We calculated the defect formation energy and maximum shift of a host atom of 8 titanium interstitials with PBE+D3(BJ) in VASP 6.6.1, and the table collects the results.

| crystal | crystal structure | defect | defect formation energy (eV) | max. shift of a host atom (Å) |
|---|---|---|---|---|
| TiS2 | CdI2 type | Ti interstitial, +3% biaxial strain in the (0001) plane, cell of 28 atoms | 1.1 | 0.122 |
| ZrTiBr3Cl3 | P31m | Ti interstitial, cell of 25 atoms | 1.0 | 0.244 |
| TiCl3 | P6_3/mcm | Ti interstitial, cell of 25 atoms | 0.3 | 0.192 |
| TiPtTe2Se2 | Pm | Ti interstitial, cell of 25 atoms | −0.8 | 2.967 |
| TiSnSe4 | P-3m1 | Ti interstitial, cell of 25 atoms | −1.9 | 0.268 |
| TiTaSnS6 | P3m1 | Ti interstitial, cell of 37 atoms | −1.9 | 0.280 |
| TiSe2 | CdI2 type | Ti interstitial, cell of 28 atoms | −1.9 | 0.079 |
| HfTiSe2S2 | P-3m1 | Ti interstitial, cell of 25 atoms | −2.4 | 0.101 |

No clear link between defect formation energy and maximum shift of a host atom can be seen in these values.